**Calculated mean nearest-neighbour distance and density of crystals that contain sulfur**

For this exercise, 9 crystals that contain sulfur were calculated with PET-OMat-S+D3(BJ) in UPET, and the table gives their mean nearest-neighbour distance and density. The mean atomic mass in the table is simply derived from the formula of each crystal.

```
crystal,structure,mean atomic mass (u),mean nearest-neighbour distance (Å),density (g/cm³)
W2SeS3,P-6m2,90.47,2.43,8.26
Hg6Te2Se3S,P3m1,143.98,2.68,7.76
ZrHf2Se5S,P3m1,97.24,2.65,6.76
WMo3Se2S6,P3m1,68.50,2.42,6.31
Sn2SeS3,Pmn2_1,68.76,2.60,4.85
Zr3HfS8,P-3m1,59.05,2.55,4.51
Zn2BeSeS2,P3m1,47.14,2.26,4.21
Mg2Zn2SeS3,Amm2,44.32,2.38,3.40
BPS4,I222,28.34,1.96,2.21
```

On the whole, a larger mean nearest-neighbour distance goes with a higher mean atomic mass in this table. A case that runs against it is Sn2SeS3, whose mean nearest-neighbour distance of 2.60 Å exceeds the 2.43 Å of W2SeS3, while its mean atomic mass of 68.76 u is lower than the value for W2SeS3, 90.47 u. Looking down the mean nearest-neighbour distance column, the largest value belongs to Hg6Te2Se3S (2.68 Å) and the smallest to BPS4 (1.96 Å).